## Computed density of states near the Fermi level and substitution energy of selected cadmium-doped crystals

Below are the density of states near the Fermi level and substitution energy of 13 cadmium-doped crystals. They were calculated, not measured. The method was r2SCAN, and the program was VASP.

```
crystal      crystal structure                      defect  DOS within 0.4 eV of the Fermi level (states/eV per atom)  substitution energy (eV)
ZnPd6Pb                 P4/mmm  Cd-doped, cell of 32 atoms                                                       0.79                       0.1
Cr2AlC                P6_3/mmc  Cd-doped, cell of 32 atoms                                                       0.77                       1.4
Al2In                CdI2 type  Cd-doped, cell of 27 atoms                                                       0.38                       0.1
ZrAl2                 P6_3/mmc  Cd-doped, cell of 36 atoms                                                       0.38                       0.9
Li8AlGa3Rh4              P-43m  Cd-doped, cell of 32 atoms                                                       0.31                       1.1
NaCu2              cubic Laves  Cd-doped, cell of 24 atoms                                                       0.28                      −0.2
Cu3PTe4                  I-42m  Cd-doped, cell of 32 atoms                                                       0.26                      −0.2
Pd5GeSn                 P4/mmm  Cd-doped, cell of 28 atoms                                                       0.24                       0.6
MoP2                    Cmc2_1  Cd-doped, cell of 36 atoms                                                       0.22                       4.3
Al5Mo                     R-3c  Cd-doped, cell of 36 atoms                                                       0.20                       1.1
Ga4Sb3P                  P-43m  Cd-doped, cell of 32 atoms                                                       0.19                       0.7
AlIn2Sb2As                P3m1  Cd-doped, cell of 24 atoms                                                       0.15                       0.2
GaInAsN                   P3m1  Cd-doped, cell of 36 atoms                                                       0.11                       0.6
```

A crystal's substitution energy gives no clear hint of its density of states near the Fermi level in this set. The highest density of states near the Fermi level in the table belongs to Cd-doped ZnPd6Pb, with 0.79 states/eV per atom. The lowest belongs to Cd-doped GaInAsN, with 0.11 states/eV per atom. The defects are neutral. Their energies refer to atoms exchanged with the pure elements.